# Results for point defects in crystals that contain cadmium: maximum shift of a host atom and defect formation energy

This section reports maximum shift of a host atom and defect formation energy of 9 point defects in crystals that contain cadmium, computed with MACE-MPA-0 in MACE.

| crystal | crystal structure | defect | max. shift of a host atom (Å) | defect formation energy (eV) |
|---|---|---|---|---|
| Zn2CdTe3 | Cm | Cd vacancy (site 1 of 2), cell of 35 atoms | 0.3 | 1.73 |
| Zn5Cd2O7 | R3m | Zn vacancy (site 2 of 5), cell of 41 atoms | 0.4 | 5.15 |
| Na2CdSiO4 | C222_1 | He interstitial, cell of 33 atoms | 0.3 | 0.26 |
| Cd2Sn3O8 | C2/m | Cd vacancy, cell of 25 atoms | 0.2 | 5.34 |
| Cd2Sn2Sb3P | C2 | Sn vacancy, cell of 31 atoms | 2.3 | 0.87 |
| Cd4SeS3 | P3m1 | S vacancy (site 1 of 3), cell of 31 atoms | 0.8 | 2.58 |
| CdAl2O4 | spinel | Al-on-Cd antisite, cell of 28 atoms | 0.3 | -3.13 |
| Mg2Zn2CdO5 | Cm | Zn vacancy (site 1 of 2), cell of 29 atoms | 0.3 | 4.61 |
| Mg2Cd3Te5 | R3m | Te vacancy (site 3 of 5), cell of 29 atoms | 0.7 | 3.81 |

Sorting the crystals by defect formation energy gives no systematic ordering of the maximum shift of a host atom. At the upper end of the defect formation energy range is the Cd vacancy in Cd2Sn3O8 with 5.34 eV. At the lower end is the Al-on-Cd antisite in CdAl2O4 with -3.13 eV.

Only neutral defects are considered. Atoms are exchanged with the pure elements.